**Density and mean nearest-neighbour distance in crystals of four elements**

Here we look at 18 crystals of four elements. The table shows their density and mean nearest-neighbour distance. We calculated these values with PBE+D3(BJ), using VASP. The mean atomic mass is not a calculated result. It follows directly from the chemical formula.

| crystal | structure | density (g/cm³) | mean nearest-neighbour distance (Å) | mean atomic mass (u) |
|---|---|---|---|---|
| ZrP2H2O6 | P-3m1 | 3.0 | 1.534 | 22.8 |
| MgCd2Sn3O6 | P4mm | 6.0 | 2.180 | 58.4 |
| GeSnSe2S2 | Cm | 5.1 | 2.523 | 68.9 |
| NbMo3Se5S3 | Pm | 6.3 | 2.459 | 72.6 |
| Zr2TeSeS2 | Pm | 5.1 | 2.628 | 75.5 |
| Zn2Ge2Te3Se3 | Cm | 5.7 | 2.519 | 89.6 |
| NbW3Se4S4 | R3m | 8.1 | 2.454 | 90.7 |
| Nb2W2Se7S | P3m1 | 7.8 | 2.543 | 94.9 |
| Rb2CdI3Cl | Immm | 4.1 | 3.064 | 99.9 |
| Ga2Hg2Se3S | P3m1 | 7.0 | 2.547 | 101.2 |
| Sb6Te4Se3S2 | Cm | 6.1 | 2.872 | 102.8 |
| W3MoTeSe7 | Pm | 8.8 | 2.560 | 110.7 |
| WMoTe2Se2 | P-6m2 | 8.8 | 2.628 | 115.5 |
| Pt4Te3Se2S3 | P3m1 | 9.5 | 2.570 | 118.1 |
| TiPt3Te4Se4 | P3m1 | 9.0 | 2.623 | 121.6 |
| Cd2Hg2Te3S | Pm | 6.7 | 2.690 | 130.1 |
| ReWTe3Se | Pm | 9.8 | 2.664 | 138.6 |
| InCdAu2Sn | P-6m2 | 10.7 | 2.804 | 148.0 |

The mean nearest-neighbour distance and the mean atomic mass tend to move together. Where the mean nearest-neighbour distance is larger, the mean atomic mass is usually higher too. A few crystals may not follow this. Take Rb2CdI3Cl and TiPt3Te4Se4 as a counterexample. Their mean nearest-neighbour distance values are 3.064 Å and 2.623 Å. Their mean atomic mass values are 99.9 u and 121.6 u. So Rb2CdI3Cl has the larger mean nearest-neighbour distance, but its mean atomic mass is lower. Likewise, Zr2TeSeS2 and Ga2Hg2Se3S do not fit the tendency. The mean nearest-neighbour distance of Zr2TeSeS2, 2.628 Å, is larger than the 2.547 Å of Ga2Hg2Se3S. Even so, Zr2TeSeS2 has the lower mean atomic mass. Its value is 75.5 u, while Ga2Hg2Se3S has 101.2 u. Zr2TeSeS2 and ReWTe3Se make an instructive pair. The mean nearest-neighbour distance is 2.628 Å for Zr2TeSeS2 and 2.664 Å for ReWTe3Se. The mean atomic mass, however, is 75.5 u for Zr2TeSeS2 and 138.6 u for ReWTe3Se. Let us start with the mean nearest-neighbour distance. Rb2CdI3Cl has the largest mean nearest-neighbour distance in the table, at 3.064 Å. ZrP2H2O6 has the smallest, at 1.534 Å. A calculation does not prove that a crystal can be made. Some of these crystals exist only on paper.